We calculated the density of states near the Fermi level and lattice parameter a of 17 crystals of space group P4/mmm that contain selenium with r2SCAN, using the unnamed code, and collected the results in the table.

| crystal | DOS within 0.2 eV of the Fermi level (states/eV per atom) | a (Å) |
|---|---|---|
| CdPbSe2 | 0.13 | 4.206 |
| KLaTi2Se6 | 0.25 | 5.026 |
| ZnPtTeSe | 0.28 | 3.862 |
| GaInTeSe | 0.32 | 4.247 |
| GaHgTeSe | 0.34 | 4.127 |
| PtGeTeSe | 0.35 | 3.905 |
| CaPd5Se | 0.36 | 4.086 |
| GaAuTeSe | 0.36 | 4.007 |
| GaInSe2 | 0.37 | 4.020 |
| La2NiSiSe6 | 0.37 | 4.821 |
| In2TeSe | 0.40 | 4.276 |
| LiInSe2 | 0.40 | 3.974 |
| GaAgTeSe | 0.40 | 4.008 |
| GaCuTeSe | 0.41 | 3.843 |
| TlPd5Se | 0.44 | 4.066 |
| Hg4Te2SeS | 0.51 | 5.897 |
| CuPbSe2 | 0.58 | 4.079 |

CuPbSe2 has the highest density of states near the Fermi level, 0.58 states/eV per atom, and CdPbSe2 the lowest, 0.13 states/eV per atom. In this table, lattice parameter a and density of states near the Fermi level show no clear relation. A series in which one element moves down its group shows the density of states near the Fermi level decreasing at every step: GaCuTeSe 0.41 states/eV per atom, GaAgTeSe 0.40 states/eV per atom, GaAuTeSe 0.36 states/eV per atom. With 4.086 Å and 4.079 Å, CaPd5Se and CuPbSe2 are close in lattice parameter a, yet their density of states near the Fermi level is quite different, 0.36 states/eV per atom and 0.58 states/eV per atom.